Sheets that contain oxygen compared by electron affinity and band gap

For 7 sheets that contain oxygen, the electron affinity and band gap were calculated with r2SCAN+D4 in VASP, and the results are collected below. Before these calculations, the structures were relaxed with PBE+D3(BJ), which is not the method used for the values themselves.

```
crystal             form  electron affinity (eV)  band gap (eV)
AlOF            3 layers                    1.95            6.4
MgH2O2          3 layers                    0.60            4.1
CaCdH4O4        3 layers                    1.55            3.3
BiClO       single layer                    4.57            3.2
LiIO4       single layer                    5.83            3.1
Bi4BrCl3O4  single layer                    4.61            3.1
SI2O6       single layer                    5.28            2.5
```

Of the crystals in the table, LiIO4 has the largest electron affinity, at 5.83 eV, while MgH2O2 has the smallest, at 0.60 eV. The band gap and the electron affinity largely run against each other: a larger band gap usually comes with a smaller electron affinity. AlOF and MgH2O2 provide a counterexample. The band gap of AlOF is larger (6.4 eV against 4.1 eV), but the electron affinity of AlOF is larger (1.95 eV against 0.60 eV).